Each row holds one of 9 arsenic vacancies. The columns give the maximum shift of a host atom, outward shift of the neighbours and defect formation energy, calculated with r2SCAN in GPAW.

| crystal | crystal structure | defect | max. shift of a host atom (Å) | mean outward shift of neighbours (Å) | defect formation energy (eV) |
|---|---|---|---|---|---|
| Nb2AsC | P6_3/mmc | As vacancy, cell of 31 atoms | 0.0 | 0.0 | 2.5 |
| CaAgAs | P-62m | As vacancy (next to 6 Ag and 3 Ca), cell of 26 atoms | 0.2 | −0.1 | 2.5 |
| GaAlAs2 | R3m | As vacancy (next to 4 Ga), cell of 31 atoms | 0.4 | −0.1 | 3.6 |
| AlGa7As8 | Pm | As vacancy (site 6 of 6), cell of 31 atoms | 0.7 | −0.2 | 3.8 |
| AlGaInAs3 | P3m1 | As vacancy (next to 3 Al and 1 In), cell of 23 atoms | 0.9 | −0.2 | 3.8 |
| AlGa4As5 | Cm | As vacancy (site 3 of 5), cell of 29 atoms | 0.7 | −0.2 | 3.9 |
| CaBe2As2 | P-3m1 | As vacancy, cell of 44 atoms | 0.3 | 0.0 | 4.2 |
| Al3SbAsP | P3m1 | As vacancy, cell of 23 atoms | 0.3 | −0.1 | 4.4 |
| Sr3AsBr3 | Pm-3m | As vacancy, cell of 27 atoms | 0.1 | 0.1 | 4.8 |

The As vacancy in AlGaInAs3 has the largest maximum shift of a host atom, with 0.9 Å. The As vacancy in Nb2AsC has the smallest, with 0.0 Å. The outward shift of the neighbours mostly falls as the maximum shift of a host atom rises. Crystals with a larger maximum shift of a host atom usually show a smaller outward shift of the neighbours. The As vacancy in CaBe2As2 and the As vacancy in CaAgAs form an exception. The maximum shift of a host atom of the As vacancy in CaBe2As2 is 0.3 Å, against 0.2 Å for the As vacancy in CaAgAs. The outward shift of the neighbours of the As vacancy in CaBe2As2 is 0.0 Å, which is larger than the −0.1 Å of the As vacancy in CaAgAs. The 4 crystals that contain gallium have a mean maximum shift of a host atom of 0.7 Å. The other crystals have a mean of 0.2 Å. The pure elements serve as the source and sink of exchanged atoms. All defects are neutral.